Here we collect density and formation energy of 18 crystals that contain silver, each value calculated with PBEsol using VASP 6.6.1.

| crystal | density (g/cm³) | formation energy (eV/atom) |
|---|---|---|
| K5AgSe3 (P-62m) | 2.8 | -0.829 |
| Cs2TlAgCl6 (P4/mmm) | 4.5 | -1.260 |
| Rb2InAgBr6 (Fm-3m) | 4.5 | -1.239 |
| Cs2VAgO4 (Cmc2_1) | 5.0 | -1.869 |
| MgAg2GeSe4 (Aem2) | 5.1 | -0.345 |
| YAg2PS4 (C2/m) | 5.2 | -0.644 |
| Ca6Ag6As5P (P-6) | 5.9 | -0.810 |
| Al8Ni6CuAg (Cmmm) | 6.2 | -0.540 |
| AgAsSe2 (R3m) | 6.8 | -0.053 |
| Al4Ni3Cu3Ag2 (P3m1) | 7.4 | -0.246 |
| BaAg2O2 (P-3m1) | 7.5 | -0.964 |
| Ag4AsCl (R-3m) | 7.8 | 0.071 |
| SrAg4SbAs (R3m) | 8.0 | -0.314 |
| AlAgPt3O8 (R3m) | 9.2 | -0.861 |
| In2Cu2Ag3Au (Pmm2) | 10.7 | 0.095 |
| CuAgPdBi (F-43m) | 11.6 | 0.053 |
| InAgAu2 (F-43m) | 14.3 | -0.101 |
| AgPt7 (Fm-3m) | 20.2 | -0.008 |

The table shows the density mostly following the formation energy: higher formation energy, higher density. Not every pair follows the pattern. For MgAg2GeSe4 and BaAg2O2, the formation energies are -0.345 eV/atom and -0.964 eV/atom, so MgAg2GeSe4 has the higher formation energy, yet the densities are 5.1 g/cm³ and 7.5 g/cm³, and the density of MgAg2GeSe4 is the lower one. The formation energy is highest for In2Cu2Ag3Au (0.095 eV/atom) and lowest for Cs2VAgO4 (-1.869 eV/atom). We split the table: 3 crystals contain oxygen and average -1.231 eV/atom for the formation energy, the remaining ones -0.411 eV/atom.